## Minimum direct gap and electron affinity of films with (010) faces

The table below lists minimum direct gap and electron affinity for 10 films with (010) faces. All values were calculated with LDA in VASP. The geometries come from an earlier relaxation with r2SCAN. That is not the method behind the values here.

| crystal | crystal structure | film | minimum direct gap (eV) | electron affinity (eV) |
|---|---|---|---|---|
| Cd2TeSe(010) | Pmn2_1 | 8.9 Å | 1.189 | 4.5 |
| Na3In2CoO6(010) | C2/m | 9.4 Å | 0.570 | 3.6 |
| AlGa2As3(010) | Imm2 | 6.0 Å | 0.679 | 5.2 |
| RbK2Cl3(010) | Immm | 6.4 Å | 4.709 | 1.6 |
| InAgS2(010) | Pna2_1 | 8.2 Å | 1.208 | 4.9 |
| ZnSnAsP(010) | Cc | 4.1 Å | 1.283 | 4.5 |
| Al4As3P(010) | Cm | 6.0 Å | 1.140 | 4.7 |
| PbF2(010) | Pnma | 9.6 Å | 4.206 | 2.2 |
| Au2O3(010) | Fdd2 | 12.8 Å | 0.293 | 6.6 |
| YScInN3(010) | Imm2 | 4.7 Å | 1.560 | 2.8 |

Crystals with a larger electron affinity mostly have a smaller minimum direct gap. It is a tendency, not a strict rule. InAgS2(010) is one case that doesn't fit. Its electron affinity of 4.9 eV is larger than the 3.6 eV of Na3In2CoO6(010). Its minimum direct gap of 1.208 eV is larger than the 0.570 eV of Na3In2CoO6(010). The electron affinity of Au2O3(010) is the largest here, 6.6 eV. The electron affinity of RbK2Cl3(010) is the smallest, 1.6 eV.